Minimum direct gap and mean nearest-neighbour distance of crystals that contain tellurium: calculated values

We calculated the minimum direct gap and mean nearest-neighbour distance of 10 crystals that contain tellurium with PBE+D3(BJ), using VASP, and collected the results in the table below.

```
crystal              minimum direct gap (eV)  mean nearest-neighbour distance (Å)
BiSbTe2Se (Pm)                          0.21                               2.9698
Sb3AsTe5S (R3m)                         0.32                               2.9152
HgPbTe2 (R3m)                           0.72                               2.9025
In4TeSeS2 (R3m)                         0.24                               2.6505
In8TeSe4S3 (P3m1)                       0.15                               2.6395
Cu2BiSbTe4 (P2_1/m)                     0.62                               2.6318
WMoTe2Se2 (P3m1)                        1.18                               2.6006
MoTeSe (C2/m)                           0.94                               2.5895
WMoTe2SeS (Pmn2_1)                      0.74                               2.5482
W2TeS3 (P3m1)                           1.09                               2.4661
```

Among these crystals, the mean nearest-neighbour distance was largest for BiSbTe2Se, with 2.9698 Å, and smallest for W2TeS3, with 2.4661 Å. In general, a larger minimum direct gap went together with a smaller mean nearest-neighbour distance, although not in every case.

Against this tendency, the minimum direct gap of Sb3AsTe5S (0.32 eV) exceeded that of In8TeSe4S3 (0.15 eV), while the mean nearest-neighbour distance of Sb3AsTe5S, at 2.9152 Å, was larger than that of In8TeSe4S3, at 2.6395 Å. A second deviation was observed for WMoTe2Se2, whose minimum direct gap of 1.18 eV exceeded the 0.74 eV of WMoTe2SeS, and whose mean nearest-neighbour distance of 2.6006 Å was nonetheless larger than that of WMoTe2SeS (2.5482 Å).